## A survey of formation energy and density in crystals that contain tantalum

The table below lists the formation energy and density of 15 crystals that contain tantalum, all calculated with r2SCAN in the unnamed plane-wave code.

```
crystal               formation energy (eV/atom)  density (g/cm³)
ZrHfTa2O8 (Pmmm)                         -3.2065             8.57
TiTaCN (P-6m2)                           -0.8924             9.86
Ta3W2N5 (Amm2)                           -0.8682            15.48
Ta7NbC2N2 (Pm)                           -0.8338            14.34
HfTa2Nb2C5 (Cm)                          -0.8179            11.45
TiTa5C6 (P-3m1)                          -0.8122            12.94
TaNbC2 (Imma)                            -0.7171            11.06
TaNbSe8 (P422)                           -0.5783             6.56
SrLi2Ta2Te7 (I4/mmm)                     -0.5491             6.45
Ta2Se5 (C2/m)                            -0.5338             5.22
TaW2N3 (P-6m2)                           -0.5201            15.75
Ti3TaSi6Ge2 (C2)                         -0.4571             6.09
TaNbRu2 (P4mm)                           -0.3218            12.44
Ta5W4Mo (P4/mmm)                         -0.1209            17.21
TaMo2 (Fmmm)                             -0.0910            12.63
```

No clear connection between the density and the formation energy emerges from these data.

Whether every crystal listed here can be made is not something these calculations can answer, and some are known only on paper.